The 12 crystals that contain aluminium in the table below are compared by their elastic constant C11, longitudinal speed of sound, elastic constant C33 and density, which were computed with VASP at the PBEsol level.

<table>
<tr><th>crystal</th><th>structure</th><th>C11 (GPa)</th><th>longitudinal speed of sound (km/s)</th><th>C33 (GPa)</th><th>density (g/cm³)</th></tr>
<tr><td>Al2S3</td><td>R-3c</td><td>183</td><td>7.798</td><td>185.45</td><td>2.9</td></tr>
<tr><td>Al3InP4</td><td>P-4m2</td><td>147</td><td>6.683</td><td>116.79</td><td>3.1</td></tr>
<tr><td>Al2GaP2N</td><td>I-4m2</td><td>210</td><td>7.419</td><td>126.17</td><td>3.4</td></tr>
<tr><td>ScAlAs2</td><td>P3m1</td><td>86</td><td>4.681</td><td>92.58</td><td>3.6</td></tr>
<tr><td>GaAl3As4</td><td>P-4m2</td><td>133</td><td>5.538</td><td>107.90</td><td>4.1</td></tr>
<tr><td>AlGaTlP3</td><td>P3m1</td><td>132</td><td>5.087</td><td>148.97</td><td>4.9</td></tr>
<tr><td>Al3Ga2InSb6</td><td>P3m1</td><td>89</td><td>4.174</td><td>105.36</td><td>4.9</td></tr>
<tr><td>AlGaCdSe4</td><td>I-4</td><td>55</td><td>3.606</td><td>52.02</td><td>4.9</td></tr>
<tr><td>AlGa2Sb3</td><td>P3m1</td><td>98</td><td>4.273</td><td>104.20</td><td>5.1</td></tr>
<tr><td>AlGaIn2As4</td><td>P-42m</td><td>92</td><td>4.553</td><td>91.92</td><td>5.1</td></tr>
<tr><td>AlInBi2</td><td>P-4m2</td><td>65</td><td>3.052</td><td>53.43</td><td>6.7</td></tr>
<tr><td>Hf2AlCu</td><td>P4/mmm</td><td>180</td><td>4.317</td><td>177.25</td><td>10.8</td></tr>
</table>

In most cases, the crystals with a higher density are the ones whose longitudinal speed of sound is lower, so the two properties tend to change in opposite directions. Not all crystals fit this pattern, as the case of Hf2AlCu and AlGaCdSe4 shows: the density of Hf2AlCu is higher (10.8 g/cm³ against 4.9 g/cm³), while its longitudinal speed of sound is higher (4.317 km/s against 3.606 km/s). Of all the crystals in the table, Hf2AlCu has the highest density at 10.8 g/cm³, while Al2S3 has the lowest density at 2.9 g/cm³.